The table lists work function and density of states near the Fermi level for 7 films with (001) faces. All values were obtained from PBEsol calculations in SIESTA 5.4.2.

```
crystal        crystal structure                     film  work function (eV)  DOS within 0.2 eV of the Fermi level (states/eV per atom)
Ni5P8Se2(001)                  –  14 Å, Se at the surface               4.674                                                      0.349
ZrAlCu(001)                    –  11 Å, Al at the surface               3.905                                                      0.500
Al3CdAu4(001)                  –  12 Å, Cd at the surface               3.659                                                      0.278
TiSi2(001)                     –   8 Å, Ti at the surface               3.544                                                      0.776
NbCr2B3(001)                   –   9 Å, Nb at the surface               3.438                                                      0.671
Nb(001)                      bcc                    9.8 Å               3.073                                                      1.020
Zr2N(001)                 rutile                    6.6 Å               2.583                                                      0.868
```

Where the density of states near the Fermi level is higher, the work function is usually smaller. This does not hold for Ni5P8Se2(001) and Al3CdAu4(001): Ni5P8Se2(001) has the higher density of states near the Fermi level (0.349 states/eV per atom against 0.278 states/eV per atom), but its work function is larger (4.674 eV against 3.659 eV). Across the set, density of states near the Fermi level spans 0.278 states/eV per atom (Al3CdAu4(001)) to 1.020 states/eV per atom (Nb(001)).